**Results for crystals that contain titanium: mean nearest-neighbour distance and density of states near the Fermi level**

The table below lists the mean nearest-neighbour distance and density of states near the Fermi level of 18 crystals that contain titanium, calculated with PBE in Quantum ESPRESSO 7.5.

| crystal | mean nearest-neighbour distance (Å) | DOS within 0.2 eV of the Fermi level (states/eV per atom) |
|---|---|---|
| Ti6PdPt (P4/mmm) | 2.826 | 1.73 |
| TiNi (CsCl type) | 2.608 | 1.43 |
| TiRh (P4/mmm) | 2.705 | 1.24 |
| TiPd (Pmma) | 2.741 | 1.22 |
| TiNbCo6 (P-6m2) | 2.472 | 1.10 |
| TiAlW (Fmm2) | 2.698 | 0.84 |
| CsTiBr3 (P6_3/mmc) | 2.915 | 0.81 |
| Ti2Cu3IrW2 (I4mm) | 2.611 | 0.75 |
| TiNbCo2 (P4/mmm) | 2.552 | 0.73 |
| TiFePdSi2 (I-4m2) | 2.422 | 0.67 |
| Ti3VSi4 (Pmmm) | 2.574 | 0.65 |
| TiNb3N4 (Pm-3m) | 2.194 | 0.51 |
| Ti3Nb2N5 (R-3m) | 2.148 | 0.40 |
| TiN (NiAs type) | 2.126 | 0.37 |
| TiTaC2 (R3m) | 2.061 | 0.36 |
| ZrTiSi2 (Pmc2_1) | 2.549 | 0.31 |
| TiAl3N4 (Pm-3m) | 2.070 | 0.18 |
| ZrTiC2 (P-6m2) | 2.090 | 0.13 |

Ti6PdPt came out with the highest density of states near the Fermi level, 1.73 states/eV per atom, while ZrTiC2 had the lowest density of states near the Fermi level, 0.13 states/eV per atom. On the whole, the density of states near the Fermi level tended to be higher where the mean nearest-neighbour distance was larger.

The trend did not hold for CsTiBr3 and TiNi: CsTiBr3 had the larger mean nearest-neighbour distance (2.915 Å, against 2.608 Å for TiNi), but its density of states near the Fermi level, 0.81 states/eV per atom, was lower than that of TiNi, 1.43 states/eV per atom. Taking only the 3 crystals that contain palladium gave a mean density of states near the Fermi level of 1.21 states/eV per atom. The other crystals averaged 0.65 states/eV per atom.